## Band gap and refractive index at 193 nm of crystals that contain cadmium

Here are 10 crystals that contain cadmium with their band gap and refractive index at 193 nm. The values were calculated with PBEsol, using GPAW.

```
crystal                    band gap (eV)  refractive index at 193 nm
CdCu2GeSe4 (I-42m)                 0.000                        2.04
CdCu2SiSe4 (I-42m)                 0.335                        2.01
CsCdF3 (cubic perovskite)          3.169                        1.93
ZnCdW2Se8 (P2)                     0.000                        1.92
CdWSe4 (Pnc2)                      0.000                        1.79
RbCdF3 (cubic perovskite)          2.987                        1.77
KCdF3 (cubic perovskite)           2.893                        1.69
NaCdF3 (cubic perovskite)          2.407                        1.48
CdSnP2 (P-4m2)                     0.000                        1.18
CdSnSe (Cmme)                      0.000                        0.73
```

CdCu2GeSe4 has the highest refractive index at 193 nm in the table, at 2.04. The lowest refractive index at 193 nm belongs to CdSnSe, at 0.73. The refractive index at 193 nm does not follow the band gap in any obvious way in this set. Look at NaCdF3 1.48, KCdF3 1.69, RbCdF3 1.77, CsCdF3 1.93, where just one element goes down the periodic table within its group. The refractive index at 193 nm increases throughout.

Keep in mind that PBEsol tends to give band gaps smaller than the measured values.